## Calculated elastic constant C33, effective hole mass and shear modulus for crystals of four elements

The table below lists the elastic constant C33, effective hole mass and shear modulus of 11 crystals of four elements, calculated with PBE in the unnamed plane-wave code.

```json
[
  {"crystal": "Ti2ZnGeO6", "structure": "R3", "C33 (GPa)": 140, "hole mass (mₑ)": 4.51, "shear modulus (GPa)": 31},
  {"crystal": "ZrHfSi2O8", "structure": "I-4m2", "C33 (GPa)": 450, "hole mass (mₑ)": 2.37, "shear modulus (GPa)": 100},
  {"crystal": "MgGeSn2O6", "structure": "R3", "C33 (GPa)": 130, "hole mass (mₑ)": 1.99, "shear modulus (GPa)": 45},
  {"crystal": "ScAlB2N4", "structure": "P-42m", "C33 (GPa)": 436, "hole mass (mₑ)": 1.56, "shear modulus (GPa)": 75},
  {"crystal": "YAlInN3", "structure": "P3m1", "C33 (GPa)": 362, "hole mass (mₑ)": 0.72, "shear modulus (GPa)": 80},
  {"crystal": "Ti2SnPb3O9", "structure": "P4mm", "C33 (GPa)": 51, "hole mass (mₑ)": 0.72, "shear modulus (GPa)": 32},
  {"crystal": "AlGaAg2S4", "structure": "I-4", "C33 (GPa)": 76, "hole mass (mₑ)": 0.59, "shear modulus (GPa)": 21},
  {"crystal": "CaTiSeO2", "structure": "P3m1", "C33 (GPa)": 163, "hole mass (mₑ)": 0.57, "shear modulus (GPa)": 38},
  {"crystal": "ScAl2In3N6", "structure": "P31m", "C33 (GPa)": 256, "hole mass (mₑ)": 0.55, "shear modulus (GPa)": 64},
  {"crystal": "Mg3ZnHg2S6", "structure": "P3m1", "C33 (GPa)": 93, "hole mass (mₑ)": 0.48, "shear modulus (GPa)": 19},
  {"crystal": "ZnBeTeSe", "structure": "P3m1", "C33 (GPa)": 127, "hole mass (mₑ)": 0.33, "shear modulus (GPa)": 33}
]
```

As a rule, a higher shear modulus goes with a higher elastic constant C33 in this table, with some exceptions. Ti2SnPb3O9 and Mg3ZnHg2S6 go against this. The shear modulus of Ti2SnPb3O9 is higher (32 GPa against 19 GPa), but its elastic constant C33 is lower than that of Mg3ZnHg2S6 (51 GPa against 93 GPa). The 3 crystals that contain nitrogen have a mean elastic constant C33 of 351 GPa, the others one of 154 GPa.